The volume per atom and density of 15 crystals that contain aluminium fill the table below. None of these numbers is measured. UPET computes them all with PET-OMat-S.

| crystal | structure | volume per atom (Å³) | density (g/cm³) |
|---|---|---|---|
| Al3PN2 | Cmc2_1 | 13.23 | 2.93 |
| AlIn2P3 | Cc | 24.34 | 3.97 |
| Al4AgPd | P4/mmm | 18.49 | 4.82 |
| AlAg7 | Fm-3m | 17.48 | 9.29 |
| AlBAsN | R3m | 12.68 | 4.15 |
| ScZnAlO4 | R3m | 11.14 | 4.29 |
| LaAlGaAu3 | P2/m | 20.26 | 11.29 |
| AlInCu2O4 | P-6m2 | 12.17 | 5.68 |
| AlInCoCu | P4mm | 14.35 | 7.65 |
| AlInBiSb | R3m | 35.03 | 5.60 |
| Al4Sb2PN | R3m | 22.10 | 3.72 |
| AlSbAsP | R3m | 27.46 | 3.85 |
| Y2Sc5AlN8 | C222 | 12.09 | 4.65 |
| Al7GaP4N4 | Pm | 15.24 | 2.99 |
| AlCu2Ag | P-3m1 | 14.26 | 7.63 |

LaAlGaAu3 has the highest density in the table, 11.29 g/cm³, while Al3PN2 has the lowest, 2.93 g/cm³. We find no obvious pattern linking the density to the volume per atom across the table. To get the density, divide the mean atomic mass by the volume per atom. Mass in u over volume in Å³, times 1.6605, yields g/cm³. The density barely separates AlInCu2O4 (5.68 g/cm³) from AlInBiSb (5.60 g/cm³). The volume per atom does, with 12.17 Å³ against 35.03 Å³. The 5 crystals that contain phosphorus have a mean density of 3.49 g/cm³, while the others average 6.50 g/cm³.